Here are 13 germanium vacancies with their outward shift of the neighbours, maximum shift of a host atom and defect formation energy. Every value was computed with PET-MAD-S 1.6, and the runs were done in UPET 0.3.1.

| crystal | crystal structure | defect | mean outward shift of neighbours (Å) | max. shift of a host atom (Å) | defect formation energy (eV) |
|---|---|---|---|---|---|
| Si5Ge | I-4m2 | Ge vacancy, cell of 29 atoms | -0.36 | 0.43 | 3.8 |
| Si7Ge | R3 | Ge vacancy, cell of 31 atoms | -0.44 | 1.19 | 3.8 |
| Si5Ge2 | R3m | Ge vacancy (site 1 of 4), cell of 41 atoms | -0.62 | 2.11 | 3.1 |
| Si3Ge5 | Cm | Ge vacancy (site 2 of 5), cell of 31 atoms | -0.25 | 0.32 | 3.0 |
| Si6GeSn | P-42m | Ge vacancy, cell of 31 atoms | -0.30 | 0.53 | 2.9 |
| Ti3Co3SiGe2 | P-6 | Ge vacancy (next to 3 Co and 6 Ti), cell of 26 atoms | -0.14 | 0.24 | 2.9 |
| TiReGe | P-62m | Ge vacancy (6-fold site), cell of 26 atoms | -0.13 | 0.27 | 2.8 |
| Ge | diamond | Ge vacancy, cell of 31 atoms | -0.38 | 0.38 | 2.5 |
| Si2GeSn | Pmm2 | Ge vacancy, cell of 31 atoms | -0.27 | 0.51 | 2.3 |
| Si3Ge4Sn | P-43m | Ge vacancy, cell of 31 atoms | -0.42 | 1.41 | 2.2 |
| Si2Ge5C | P3m1 | Ge vacancy (site 2 of 5), cell of 31 atoms | -0.35 | 0.40 | 2.1 |
| Si3Ge2C | I-4m2 | Ge vacancy, cell of 29 atoms | -0.35 | 0.53 | 1.0 |
| GeSn | P3m1 | Ge vacancy (next to 3 Ge and 1 Sn), cell of 31 atoms | -0.53 | 2.07 | 1.0 |

- At the top of the range, the outward shift of the neighbours of the Ge vacancy in TiReGe is largest, at -0.13 Å. At the bottom sits the Ge vacancy in Si5Ge2, with -0.62 Å.
- There is a general tendency for a larger outward shift of the neighbours to come with a smaller maximum shift of a host atom, with some exceptions.
- An exception to this trend shows up with the Ge vacancy in Si6GeSn and the Ge vacancy in Ge. Although the Ge vacancy in Si6GeSn has the larger outward shift of the neighbours of the two (-0.30 Å against -0.38 Å), its maximum shift of a host atom is larger, at 0.53 Å against 0.38 Å.

The defects are neutral, and their energies refer to atoms exchanged with the pure elements.